# Crystals that contain silicon and their computed elastic constant C11 and elastic constant C33

The elastic constant C11 and elastic constant C33 shown in the table for 11 crystals that contain silicon are not measured but computed, using PET-OMAD-S as implemented in UPET.

```json
[
  {"crystal": "ZrSiS (P4/nmm)", "C11 (GPa)": 240.2, "C33 (GPa)": 216},
  {"crystal": "SiO2 (P3_121)", "C11 (GPa)": 78.7, "C33 (GPa)": 91},
  {"crystal": "Ca2SiSnP4 (I-4)", "C11 (GPa)": 127.2, "C33 (GPa)": 33},
  {"crystal": "VSiGe (I4mm)", "C11 (GPa)": 239.8, "C33 (GPa)": 332},
  {"crystal": "ZrSiSe (P4/nmm)", "C11 (GPa)": 201.9, "C33 (GPa)": 147},
  {"crystal": "Ta3WSi4C8 (I-4m2)", "C11 (GPa)": 337.7, "C33 (GPa)": 325},
  {"crystal": "Si2B13 (R-3m)", "C11 (GPa)": 348.3, "C33 (GPa)": 273},
  {"crystal": "SiO2 (P3_221)", "C11 (GPa)": 79.8, "C33 (GPa)": 92},
  {"crystal": "SiC (P3m1)", "C11 (GPa)": 460.1, "C33 (GPa)": 489},
  {"crystal": "Si3N4 (P31c)", "C11 (GPa)": 385.1, "C33 (GPa)": 422},
  {"crystal": "ZrBeSi (P6_3/mmc)", "C11 (GPa)": 289.9, "C33 (GPa)": 251}
]
```

SiC stands out with an elastic constant C11 of 460.1 GPa, the highest in the table, while the elastic constant C11 of SiO2 (P3_121), at 78.7 GPa, is the lowest. Crystals with a higher elastic constant C11 tend to have a higher elastic constant C33 as well, although this is a tendency rather than a strict rule. Compare Si2B13 with VSiGe: Si2B13 has the higher elastic constant C11, 348.3 GPa against 239.8 GPa, while its elastic constant C33 of 273 GPa is lower than the 332 GPa of VSiGe.